The density of states near the Fermi level, volume per atom and density of 7 crystals of space group P6_3/mmc are listed in the table below. All values were calculated with r2SCAN in the unnamed plane-wave code.

| crystal | DOS within 0.2 eV of the Fermi level (states/eV per atom) | volume per atom (Å³) | density (g/cm³) |
|---|---|---|---|
| RbCuCl3 | 0.6 | 24.7 | 3.44 |
| Zr3Bi | 1.2 | 23.0 | 8.72 |
| Ir3Mo | 0.6 | 14.4 | 19.41 |
| Fe3Ge | 0.5 | 12.3 | 8.13 |
| V2GeC | 0.6 | 11.7 | 6.60 |
| CdWN2 | 0.1 | 11.3 | 11.89 |
| Ru2B3 | 0.2 | 9.4 | 8.33 |

Values of the volume per atom range from 9.4 Å³ for Ru2B3 to 24.7 Å³ for RbCuCl3. In most cases, the density of states near the Fermi level is higher where the volume per atom is larger. Counter to the trend, RbCuCl3 shows a density of states near the Fermi level of 0.6 states/eV per atom, which is lower than the 1.2 states/eV per atom found for Zr3Bi, even though RbCuCl3 has the larger volume per atom (24.7 Å³ against 23.0 Å³).